Entries: 14 films that contain lead. For each, surface energy and mean nearest-neighbour distance as calculated with PET-MAD-S 1.6 (UPET 0.3.1).

```
crystal,crystal structure,film,surface energy (J/m²),mean nearest-neighbour distance (Å)
WPbO4(001),I4_1/a,11.9 Å,0.348,1.908
GePb4C3(11-20),P3m1,7.9 Å,0.736,2.293
PbBrF(100),P4/nmm,10.4 Å,0.339,2.612
CdPbTeS(11-20),R3m,6.4 Å,0.214,2.673
AuSn2Pb2(100),Aea2,6.9 Å,0.411,2.769
PdSn2Pb2(100),P2/c,6.0 Å,0.246,2.798
SnPb2Se3(11-20),P-3m1,8.5 Å,0.246,2.807
Sn4PbTe4Se(110),I4mm,6.4 Å,0.127,2.874
Pb4Te2SeS(010),C2/m,11.0 Å,0.431,2.927
Mg2Pb(10-10),CdI2 type,5.9 Å,0.515,2.938
Pb5Te4Se(110),I4/mmm,6.4 Å,0.154,2.943
Pb3Te2S(10-10),P-3m1,11.7 Å,0.368,2.981
PbTe(110),rock salt,11.6 Å,0.425,3.159
InPb(11-20),R-3m,14.0 Å,0.377,3.249
```

The table gives no clear link between mean nearest-neighbour distance and surface energy. The mean nearest-neighbour distance of Mg2Pb(10-10) (2.938 Å) is close to that of Pb5Te4Se(110) (2.943 Å), but their surface energy values are 0.515 J/m² and 0.154 J/m².